Table: net spin moments per atom for crystals of space group Pmm2

I calculated the net spin moments per atom of 8 crystals of space group Pmm2 with PBEsol in FLEUR. The results are in the table. These values rest on structures relaxed with PBE. The mean atomic mass column comes from the formula, not from the calculations.

| crystal | mean atomic mass (u) | net moment per atom (μB) |
|---|---|---|
| FeCo3 | 58.16 | 1.80 |
| ZnCoPdPt | 106.45 | 0.59 |
| Co3Ir | 92.25 | 1.25 |
| CoNiCuPd | 71.90 | 0.65 |
| Co2NiRh | 69.87 | 1.21 |
| Ni2AuPd | 105.19 | 0.37 |
| MnCoPdPt | 103.84 | 1.57 |
| MnCoNiPd | 69.75 | 1.57 |

The net spin moment per atom is largest for FeCo3 (1.80 μB) and smallest for Ni2AuPd (0.37 μB). There is a tendency for the net spin moment per atom to be smaller in crystals whose mean atomic mass is higher. Compare MnCoPdPt with Co2NiRh: mean atomic mass 103.84 u against 69.87 u, net spin moment per atom 1.57 μB against 1.21 μB. The mean atomic mass of MnCoPdPt is higher, and still its net spin moment per atom is larger. The mean net spin moment per atom is 0.95 μB for the 5 crystals that contain palladium and 1.42 μB for the remainder. Ni2AuPd and MnCoPdPt have nearly the same mean atomic mass (105.19 u and 103.84 u) but clearly different net spin moments per atom (0.37 μB and 1.57 μB). The calculations do not establish that all of these crystals can be made. A few of them exist only on paper.